# Calculated formation energy, density and volume per atom for crystals that contain magnesium

For 16 crystals that contain magnesium, the table gives the formation energy, density and volume per atom as calculated in UPET at the PET-OMat-S+D3(BJ) level. Unlike the other columns, the mean atomic mass is fixed by the formula alone. Whether all of these crystals can be made is not shown by such calculations. Some exist only on paper.

```
crystal	formation energy (eV/atom)	density (g/cm³)	mean atomic mass (u)	volume per atom (Å³)
NaLaMg4Bi4 (P2/m)	-0.420	6.1	109.5	29.766
MgInSe2I (P2/m)	-0.689	5.0	84.8	28.106
MgSn2Br6 (P-31m)	-1.231	4.4	82.3	31.076
Mg2ZnAl3Sb3Te3 (Cm)	-0.326	4.3	78.6	30.188
MgZn3Cd2Se6 (P31m)	-0.694	5.1	76.6	25.127
Mg3HgTe2S2 (P3m1)	-0.869	4.4	74.1	27.777
Mg3Zn5Te2Se6 (P1)	-0.760	4.6	70.6	25.311
MgGa2Se4 (R-3m)	-0.766	4.7	68.5	24.103
Mg5PbTeSe4S (Cm)	-1.000	3.9	67.0	28.183
Mg5TeSe4 (I-4m2)	-1.130	3.4	56.5	27.197
MgZn2CdS4 (P3m1)	-0.958	3.8	49.5	21.536
Mg3Se2S (P-3m1)	-1.388	3.8	43.8	18.961
MgZn2S3 (R3m)	-1.071	3.4	41.9	20.390
Mg3CdS4 (P3m1)	-1.298	2.8	39.2	22.962
Mg3SiSn2N6 (P31m)	-0.643	4.6	35.2	12.811
LiMgN (P4_2/mmc)	-0.767	2.5	15.1	10.062
```

Crystals with a higher density mostly have a higher mean atomic mass as well. Mg3SiSn2N6 and Mg5TeSe4 run counter to this tendency. The density of Mg3SiSn2N6 (4.6 g/cm³) exceeds that of Mg5TeSe4 (3.4 g/cm³), whereas the mean atomic mass of Mg3SiSn2N6 (35.2 u) is lower than that of Mg5TeSe4 (56.5 u). Comparing Mg5TeSe4 with Mg3SiSn2N6, the heavier atoms point to a higher density for Mg5TeSe4. The larger volume per atom of Mg5TeSe4, 27.197 Å³ against 12.811 Å³, reverses this and makes Mg5TeSe4 the less dense crystal. The same happens with MgGa2Se4 and Mg2ZnAl3Sb3Te3: MgGa2Se4 has the higher density, 4.7 g/cm³ versus 4.3 g/cm³, while its mean atomic mass, 68.5 u, is lower than that of Mg2ZnAl3Sb3Te3, 78.6 u. The lower density of Mg2ZnAl3Sb3Te3 compared with MgGa2Se4 comes from its larger volume per atom, 30.188 Å³ against 24.103 Å³. This outweighs the heavier atoms of Mg2ZnAl3Sb3Te3. The density ranges from 2.5 g/cm³ for LiMgN to 6.1 g/cm³ for NaLaMg4Bi4.